The band gap and maximum atomic spin moment given here for 10 crystals that contain fluorine are results of r2SCAN calculations run in the unnamed plane-wave code. The crystal structures had been relaxed beforehand with a different method, PBE.

| crystal | structure | band gap (eV) | max. spin moment of an atom (μB) |
|---|---|---|---|
| CoF3 | R-3c | 0.0 | 3.130 |
| Cu2AgF4 | Cmmm | 0.0 | 0.430 |
| Rb4CrPtF12 | R-3m | 0.0 | 1.678 |
| K4CrPtF12 | R-3m | 0.0 | 1.675 |
| FeCuPt2F12 | P-1 | 0.0 | 3.904 |
| InCuF4 | Cmmm | 0.0 | 0.149 |
| K4PtMoF12 | R-3m | 0.6 | 1.093 |
| Cs4PtIrF12 | P-3m1 | 0.6 | 0.534 |
| ZnCuF4 | I4/mcm | 1.9 | 0.771 |
| Cs2NaMoF6 | Fm-3m | 3.1 | 1.746 |

Within this table, the band gap cannot be read from the maximum atomic spin moment. Of all entries, FeCuPt2F12 has the largest maximum atomic spin moment (3.904 μB) and InCuF4 the smallest maximum atomic spin moment (0.149 μB).